Crystals of space group C222_1: band gaps

The table lists the band gaps of 6 crystals of space group C222_1, calculated with LDA in GPAW. Structural relaxation had been carried out beforehand with PBE. Unlike the other columns, the mean atomic mass comes directly from the formula.

\begin{tabular}{lrr}
\hline
crystal & mean atomic mass (u) & band gap (eV) \\
\hline
SiO2 & 20.03 & 6.15 \\
Li2AlGaO4 & 21.82 & 3.72 \\
SnSiO4 & 35.13 & 2.79 \\
GaIn2P3 & 65.38 & 0.52 \\
GaIn2As3 & 87.35 & 0.00 \\
GaIn2Sb3 & 110.77 & 0.00 \\
\hline
\end{tabular}

Where the band gap is larger, the mean atomic mass is mostly lower. For the 3 crystals that contain indium, the mean band gap is 0.17 eV. The remaining crystals give 4.22 eV.